The table that follows gathers 14 crystals of space group I4_1/amd together with their band gaps. The values are not measured but calculated, with HSE06 as implemented in VASP. I did not relax the structures with the method used for the properties but beforehand, with r2SCAN. Unlike the other columns, the mean atomic mass requires no calculation of the kind described here, since it is fixed by the formula.

| crystal | mean atomic mass (u) | band gap (eV) |
|---|---|---|
| NaBiTe2 | 121.79 | 0.74 |
| InAgSe2 | 95.16 | 0.00 |
| BiO2 | 80.33 | 0.00 |
| WO2 | 71.95 | 0.00 |
| HfO2 | 70.16 | 6.08 |
| LiTlO2 | 60.83 | 1.25 |
| LuVS4 | 59.03 | 1.37 |
| YInN2 | 57.94 | 2.15 |
| HfSiS4 | 55.80 | 2.65 |
| NbO2 | 41.63 | 0.00 |
| LiInO2 | 38.44 | 3.37 |
| LiGaO2 | 27.17 | 5.25 |
| ScPO4 | 23.32 | 6.68 |
| LiScO2 | 20.97 | 5.73 |

Looking down the table, I see that the crystals with a higher mean atomic mass mostly show a smaller band gap. A counterexample: HfO2 (mean atomic mass 70.16 u, band gap 6.08 eV) and NbO2 (mean atomic mass 41.63 u, band gap 0.00 eV). The mean atomic mass of HfO2 is higher, yet its band gap is larger. NaBiTe2 and WO2 also run against the tendency: the mean atomic mass is 121.79 u for NaBiTe2 and 71.95 u for WO2, yet the band gap is 0.74 eV for NaBiTe2 and 0.00 eV for WO2, so the band gap of NaBiTe2 is larger. The series LiGaO2 5.25 eV, LiInO2 3.37 eV, LiTlO2 1.25 eV differs in a single element, taken from successive rows of one group, and the band gap drops steadily along it.